Below are 6 films with (0001) faces. For each one the density of states near the Fermi level and work function were calculated with LDA, using GPAW. Structure relaxation was done earlier, with r2SCAN.

| crystal | crystal structure | film | DOS within 0.2 eV of the Fermi level (states/eV per atom) | work function (eV) |
|---|---|---|---|---|
| Cu2Sn3(0001) | P6_3/mmc | 12.6 Å | 0.504 | 4.409 |
| In(0001) | hcp | 7.9 Å | 0.575 | 4.289 |
| LuAl3(0001) | P6_3/mmc | 9.2 Å | 0.688 | 4.166 |
| HfCu2P2(0001) | P-3m1 | 18.2 Å | 0.150 | 4.764 |
| Ag(0001) | P6_3/mmc | 11.7 Å | 0.293 | 4.876 |
| NbSi2(0001) | P6_422 | 11.0 Å | 0.774 | 4.302 |

Sort the crystals by density of states near the Fermi level. The work function then mostly falls. So a higher density of states near the Fermi level tends to mean a smaller work function. Not every pair follows the trend. Take Ag(0001) and HfCu2P2(0001), with a density of states near the Fermi level of 0.293 states/eV per atom and 0.150 states/eV per atom. The work function values are 4.876 eV and 4.764 eV. So the work function of Ag(0001) is larger, against the trend. NbSi2(0001) has the highest density of states near the Fermi level in the table, 0.774 states/eV per atom. The lowest density of states near the Fermi level belongs to HfCu2P2(0001), with 0.150 states/eV per atom.